## Computed density, lattice parameter c and basal-plane lattice thermal conductivity at 300 K of crystals of space group R-3m that contain oxygen

GPAW was used to compute the density, lattice parameter c and basal-plane lattice thermal conductivity at 300 K of 6 crystals of space group R-3m that contain oxygen with PBEsol. The table collects the results.

```
crystal  density (g/cm³)   c (Å)  basal-plane lattice thermal conductivity at 300 K (W/(m K))
InAgO2             7.241  18.819                                                         15.2
InCuO2             6.399  17.369                                                         22.7
AlCuO2             5.075  17.013                                                         55.8
NaTlO2             8.023  16.466                                                          6.1
NaCoO2             5.062  15.406                                                         48.6
B6O                2.636  12.253                                                        262.2
```

B6O has the highest basal-plane lattice thermal conductivity at 300 K in the table, at 262.2 W/(m K). NaTlO2 has the lowest, at 6.1 W/(m K). In most cases, the crystal with the higher density has the lower basal-plane lattice thermal conductivity at 300 K. The tendency does not hold for AlCuO2 and NaCoO2. With 5.075 g/cm³ against 5.062 g/cm³, AlCuO2 has the higher density, but with 55.8 W/(m K) against 48.6 W/(m K), its basal-plane lattice thermal conductivity at 300 K is higher.